**Crystals of three elements and their calculated mean nearest-neighbour distance, bulk modulus and elastic constant C11**

This table covers 9 crystals of three elements. For each crystal it gives the mean nearest-neighbour distance, bulk modulus and elastic constant C11. The values come from calculations with r2SCAN, run in the unnamed code.

```
crystal    structure  mean nearest-neighbour distance (Å)  bulk modulus (GPa)  C11 (GPa)
TiAl2Rh        P-6m2                               2.6094              139.03      208.2
Cd4TeSe3        P3m1                               2.6777               47.87       68.3
TaNbMo2      Heusler                               2.7864              233.47      398.9
AgPO3          Fd-3m                               1.8530              233.41      342.6
IrWGe2       Heusler                               2.6652              228.57      384.4
ScIn5N6         P31m                               2.1356              141.83      220.9
Al3CuIr         P3m1                               2.4779              144.84      251.3
Al2GeC      P6_3/mmc                               2.2418              129.94      292.6
Ca3La3Pb2       R-3m                               3.5029               34.30       73.1
```

The table shows a tendency. The elastic constant C11 mostly grows with the bulk modulus. Compare ScIn5N6 with Al2GeC. The bulk modulus is higher for ScIn5N6 (141.83 GPa against 129.94 GPa). The elastic constant C11 is lower for ScIn5N6 (220.9 GPa against 292.6 GPa). This runs against the tendency. Among these crystals, the bulk modulus is highest for TaNbMo2 (233.47 GPa). It is lowest for Ca3La3Pb2 (34.30 GPa).